### Defect formation energy, outward shift of the neighbours and maximum shift of a host atom in a set of point defects in crystals that contain phosphorus

The defect formation energy, outward shift of the neighbours and maximum shift of a host atom shown below were not measured but calculated, with r2SCAN in the unnamed code, for 12 point defects in crystals that contain phosphorus.

| crystal | crystal structure | defect | defect formation energy (eV) | mean outward shift of neighbours (Å) | max. shift of a host atom (Å) |
|---|---|---|---|---|---|
| Co3Ni3P4 | Pmm2 | P vacancy (next to 4 Co and 3 Ni), cell of 29 atoms | 2.182 | 0.1 | 0.224 |
| Al3In3Sb2AsP3 | Pmm2 | Al vacancy (next to 3 P and 1 Sb), cell of 47 atoms | 2.399 | -0.5 | 2.195 |
| BaSrCd4P4 | C2/m | Cd vacancy (site 1 of 2), cell of 29 atoms | 2.558 | 0.1 | 0.249 |
| Ga3AsP2 | Cm | Ga-on-As antisite (site 1 of 2), cell of 36 atoms | 2.573 | 0.0 | 0.106 |
| Ga2In3As3P2 | R3m | P-on-Ga antisite (next to 4 As), cell of 30 atoms | 2.651 | 0.0 | 0.090 |
| AlGaPN | Pmm2 | N vacancy, cell of 31 atoms | 2.990 | 0.1 | 0.233 |
| Ti5Ni4P4 | I4/m | Ti vacancy (4-fold site), cell of 25 atoms | 3.210 | 0.0 | 0.047 |
| Ga6As3P2N | Cm | Ga vacancy (site 2 of 6), cell of 35 atoms | 4.162 | 0.4 | 0.368 |
| In5As2P2N | R3m | In vacancy (site 5 of 5), cell of 29 atoms | 4.180 | -0.3 | 0.404 |
| In7As6P | R3 | In vacancy (site 1 of 3), cell of 27 atoms | 4.220 | -0.2 | 0.292 |
| Al4GaP5 | Imm2 | P vacancy (next to 3 Al and 1 Ga), cell of 29 atoms | 4.479 | -0.2 | 0.314 |
| Ba2GaSnP | P2_1/m | Ba vacancy (3-fold site), cell of 29 atoms | 4.580 | 0.1 | 0.136 |

If we compare the maximum shift of a host atom with the defect formation energy, no clear pattern appears in these data.

The defects considered are neutral, and each energy is given for atoms that are exchanged with the pure elements.